For 13 phosphorus vacancies, the defect formation energy and maximum shift of a host atom listed in the table are results of calculations carried out with VASP at the PBEsol level.

```
crystal     crystal structure                                                      defect  defect formation energy (eV)  max. shift of a host atom (Å)
GaIn2AsP2                P3m1         P vacancy (next to 3 Ga and 1 In), cell of 23 atoms                         2.347                           1.08
TaP4                     C2/c          P vacancy (next to 2 P and 2 Ta), cell of 29 atoms                         2.627                           0.26
Nb2PC                P6_3/mmc                                 P vacancy, cell of 31 atoms                         2.643                           0.04
Al3Ga2InP6                 Cm                   P vacancy (site 1 of 6), cell of 35 atoms                         2.666                           0.44
Ga3AsP2                    Cm                   P vacancy (site 3 of 4), cell of 23 atoms                         3.171                           0.45
AlInSbP                 P-4m2                  P vacancy (next to 4 Al), cell of 31 atoms                         3.216                           0.53
Al2Ga3InP6               Pmm2                   P vacancy (site 3 of 4), cell of 23 atoms                         3.511                           0.35
Al2InP3                  Imm2         P vacancy (next to 3 Al and 1 In), cell of 29 atoms                         3.753                           0.57
Al5Sb2P3                I-4m2                   P vacancy (site 1 of 2), cell of 29 atoms                         3.847                           0.44
ZrTi3P2Te4                  –  P vacancy (next to 4 Ti and 2 Zr), sheet, cell of 19 atoms                         3.943                           0.12
Al3GaP4                  Amm2                  P vacancy (next to 4 Al), cell of 31 atoms                         4.050                           0.34
Al3As2P                    Cc                                 P vacancy, cell of 35 atoms                         4.056                           0.39
Al4GaAsP4                  Cm                   P vacancy (site 1 of 4), cell of 29 atoms                         4.177                           0.29
```

No consistent connection between the maximum shift of a host atom and the defect formation energy emerges from these data. The defect energies are for neutral defects, with atoms exchanged with the pure elements.